For 8 crystals of three elements, the table gives the band gap and effective hole mass obtained from PBE+rVV10L calculations in VASP 6.6.1. Before these calculations, all structures were relaxed with PBE+D3(BJ). The mean atomic mass is not a calculated result but follows from the formula.

```
crystal          band gap (eV)  hole mass (mₑ)  mean atomic mass (u)
LiPO2 (P3m1)              1.50            0.51                    17
LiAsO2 (P3m1)             1.76            0.45                    28
ZnSnO2 (P2_1/m)           0.89            1.37                    54
LiBiO2 (P-6m2)            1.18            0.24                    62
SiPbN2 (P3m1)             0.82            0.43                    66
ZrPtS4 (P2/m)             0.55            0.51                    69
SnSeS (Cm)                0.70            0.64                    77
GaTlS2 (P-6m2)            0.31            0.23                    85
```

The mean atomic mass and the band gap tend to move in opposite directions: crystals with a higher mean atomic mass mostly show a smaller band gap. Compare LiAsO2 and LiPO2. Although the mean atomic mass of LiAsO2 is higher (28 u against 17 u), its band gap (1.76 eV) is larger than the 1.50 eV of LiPO2. The band gap ranges from 0.31 eV for GaTlS2 to 1.76 eV for LiAsO2. The 3 crystals that contain lithium have a mean band gap of 1.48 eV, the others one of 0.65 eV.